For 10 single layers we calculated the band gap and ionisation energy with HSE06+D3(BJ), using VASP 6.6.1, and the results are collected in the table below. The crystal structures had been relaxed beforehand with PBE.

```
crystal	band gap (eV)	ionisation energy (eV)
AlI3	3.3	6.9
Al2NCl	3.4	6.0
GeSnSe4	0.9	6.3
LiCuBr2	4.1	6.8
CdSnCl6	4.3	9.0
GeSnO4	4.4	9.7
CdSiCl6	5.2	8.6
In2Te3	1.4	5.4
GeSnS4	1.8	7.2
InI3	2.8	7.1
```

There is a general tendency for the band gap to be larger where the ionisation energy is higher. A counterexample is GeSnS4, whose ionisation energy (7.2 eV) is higher than that of Al2NCl (6.0 eV) but whose band gap (1.8 eV) is smaller than the value for Al2NCl (3.4 eV). The largest band gap in the table belongs to CdSiCl6, at 5.2 eV, while GeSnSe4 has the smallest, at 0.9 eV.